## Computed mean nearest-neighbour distance and maximum atomic spin moment for a set of crystals that contain strontium

For 10 crystals that contain strontium, the mean nearest-neighbour distance and maximum atomic spin moment were calculated with PBEsol in Quantum ESPRESSO and are given in the table.

| crystal | structure | mean nearest-neighbour distance (Å) | max. spin moment of an atom (μB) |
|---|---|---|---|
| SrFeCuO3 | Amm2 | 2.010 | 2.78 |
| SrCaMn2O6 | P4/mmm | 2.030 | 2.33 |
| Sr2TiCoO6 | P4/mmm | 2.046 | 1.22 |
| SrCaHfRuO6 | I-4 | 2.087 | 1.06 |
| BaSrRu2O6 | Pmma | 2.097 | 0.85 |
| Sr2TaRuO6 | P4/mmm | 2.106 | 0.59 |
| SrFe2S2O | Pmmn | 2.120 | 2.92 |
| Sr3LiIrO6 | R-3c | 2.130 | 0.81 |
| Sr2Ir2O5 | P4/mmm | 2.138 | 0.47 |
| Sr3Fe2Br2O5 | I4/mmm | 2.284 | 3.02 |

In this table, maximum atomic spin moment and mean nearest-neighbour distance show no clear relation. Averaged over the 3 crystals that contain iron, the maximum atomic spin moment is 2.91 μB. For the remaining crystals it is 1.05 μB. The largest maximum atomic spin moment in the table belongs to Sr3Fe2Br2O5 (3.02 μB), the smallest to Sr2Ir2O5 (0.47 μB).

Some of these crystals exist only on paper. Calculations of this kind cannot tell which ones can be made.